## Crystals of space group Amm2: volume per atom and density

This table contains calculated values of the volume per atom and density for 10 crystals of space group Amm2. The calculations were made with PET-MAD-S 1.6 in UPET. The mean atomic mass column follows directly from the formula, not from the calculations.

| crystal | mean atomic mass (u) | volume per atom (Å³) | density (g/cm³) |
|---|---|---|---|
| In2W2BC | 103 | 14.60 | 11.8 |
| VWN2 | 66 | 9.38 | 11.6 |
| Ga2W2BC | 88 | 12.89 | 11.4 |
| Al2W2BC | 74 | 11.35 | 10.8 |
| Hf3Nb5C8 | 69 | 11.62 | 9.8 |
| Ni2AsP | 56 | 13.17 | 7.0 |
| ZrHfTi2O8 | 41 | 10.57 | 6.5 |
| Li3AgPd2H4 | 35 | 10.28 | 5.6 |
| ZrTi3Si8 | 38 | 14.80 | 4.3 |
| Al4As3N | 43 | 19.23 | 3.7 |

A density of 11.8 g/cm³ is calculated for In2W2BC, the highest value in the table. The lowest, 3.7 g/cm³, belongs to Al4As3N. Crystals with a higher mean atomic mass tend to have a higher density as well. This does not hold for Al2W2BC and VWN2. The mean atomic mass of Al2W2BC is higher, 74 u against 66 u, while its density is lower, 10.8 g/cm³ against 11.6 g/cm³. The lower density of Al2W2BC despite its heavier atoms follows from the volume per atom, which is 11.35 Å³ for Al2W2BC compared with 9.38 Å³ for VWN2. The extra volume more than offsets the extra mass.